# Calculated net spin moment per atom and density of states near the Fermi level of single layers

Calculations with PW91 in SIESTA gave the net spin moment per atom and density of states near the Fermi level of 8 single layers. The table shows the results.

| crystal | net moment per atom (μB) | DOS within 0.2 eV of the Fermi level (states/eV per atom) |
|---|---|---|
| CrBi2Te2S2 | 0.57 | 0.57 |
| VSnSe4 | 0.15 | 0.53 |
| VSnSe2S2 | 0.16 | 0.52 |
| ZrVSe2S2 | 0.18 | 0.52 |
| VSe2 | 0.35 | 0.48 |
| HfVSe2S2 | 0.19 | 0.47 |
| ZrTiMoS6 | 0.19 | 0.46 |
| VPtSe2S2 | 0.17 | 0.38 |

CrBi2Te2S2 has the highest density of states near the Fermi level in the table, 0.57 states/eV per atom. VPtSe2S2 has the lowest, 0.38 states/eV per atom. The net spin moment per atom and the density of states near the Fermi level appear unrelated in this table.